### Computed elastic constant C11 and mean nearest-neighbour distance of crystals that contain iodine

Here are elastic constant C11 and mean nearest-neighbour distance for 13 crystals that contain iodine. The calculations used MACE-MPA-0+D3(BJ) and were carried out in MACE. The mean atomic mass is not a result of the calculations. It follows from the formula.

| crystal | structure | C11 (GPa) | mean atomic mass (u) | mean nearest-neighbour distance (Å) |
|---|---|---|---|---|
| AgBiPI | R3m | 62.0 | 119 | 2.814 |
| Mg2PbI6 | R3m | 39.3 | 113 | 3.027 |
| Bi2IBrO2 | P4mm | 114.9 | 109 | 2.647 |
| LaYGeI2 | R3m | 59.2 | 111 | 3.062 |
| Hg2PbI6 | R3m | 17.6 | 152 | 3.097 |
| BiSbI6 | R3 | 20.2 | 137 | 3.038 |
| BiSbI6 | P312 | 19.9 | 137 | 3.042 |
| Cs2SnI6 | Fm-3m | 15.7 | 127 | 3.178 |
| Li4I3Cl | P3m1 | 30.2 | 55 | 2.578 |
| NiIBr | R3m | 67.8 | 88 | 2.604 |
| Zn2SbI | P3m1 | 51.5 | 95 | 2.637 |
| AgBiAsI | R3m | 58.9 | 130 | 2.887 |
| Cu2ICl | P4mm | 65.7 | 72 | 2.461 |

Crystals with a higher elastic constant C11 mostly have a smaller mean nearest-neighbour distance. AgBiPI and Li4I3Cl run against this tendency. The elastic constant C11 of AgBiPI is higher, at 62.0 GPa against 30.2 GPa. Yet its mean nearest-neighbour distance is larger, at 2.814 Å against 2.578 Å. The elastic constant C11 ranges from 15.7 GPa for Cs2SnI6 to 114.9 GPa for Bi2IBrO2.